We calculated the Fermi velocity and density of 6 crystals of three elements with PBE in VASP 6.6.1. The results are collected in the table below.

| crystal | structure | mean Fermi velocity (×10⁵ m/s) | density (g/cm³) |
|---|---|---|---|
| BSbP2 | R3m | 5.45 | 4.161 |
| Ni2PI | P-6m2 | 3.38 | 6.693 |
| MnZnNi2 | Pmmm | 4.52 | 8.092 |
| NiCu2Ag | P2/m | 4.84 | 9.248 |
| TaCrN2 | Pmm2 | 2.43 | 11.248 |
| Cd2RhW | Heusler | 1.49 | 12.195 |

Cd2RhW has the highest density, 12.195 g/cm³. BSbP2 has the lowest, 4.161 g/cm³. In general, the density is lower where the Fermi velocity is higher, although there are exceptions. The tendency does not hold for NiCu2Ag and Ni2PI. For NiCu2Ag, the Fermi velocity is 4.84 ×10⁵ m/s and the density is 9.248 g/cm³. For Ni2PI, they are 3.38 ×10⁵ m/s and 6.693 g/cm³. So NiCu2Ag has the higher Fermi velocity but the higher density.